For 9 crystals of two elements I calculated the density and volume per atom with LDA, running the calculations in CP2K. The results are in the table that follows. The mean atomic mass is given by the formula and does not depend on the calculations.

| crystal | structure | density (g/cm³) | volume per atom (Å³) | mean atomic mass (u) |
|---|---|---|---|---|
| CO2 | P3_221 | 3.489 | 7.0 | 14.7 |
| SiGe | C2/m | 4.059 | 20.6 | 50.4 |
| Al2Ni | P-3m1 | 4.823 | 12.9 | 37.6 |
| GaSb | wurtzite | 5.728 | 27.8 | 95.7 |
| CdSe2 | Pa-3 | 6.351 | 23.6 | 90.1 |
| GeTe2 | CdI2 type | 6.799 | 26.7 | 109.3 |
| TiNi | P4/nmm | 6.977 | 12.7 | 53.3 |
| BSb | I4/mmm | 7.248 | 15.2 | 66.3 |
| YHg | CsCl type | 10.169 | 23.6 | 144.7 |

A larger volume per atom usually goes with a higher mean atomic mass here. The tendency does not hold for GaSb and YHg. The volume per atom of GaSb is 27.8 Å³ and that of YHg is 23.6 Å³, but the mean atomic mass of GaSb, 95.7 u, is lower than the 144.7 u of YHg. The volume per atom ranges from 7.0 Å³ for CO2 to 27.8 Å³ for GaSb.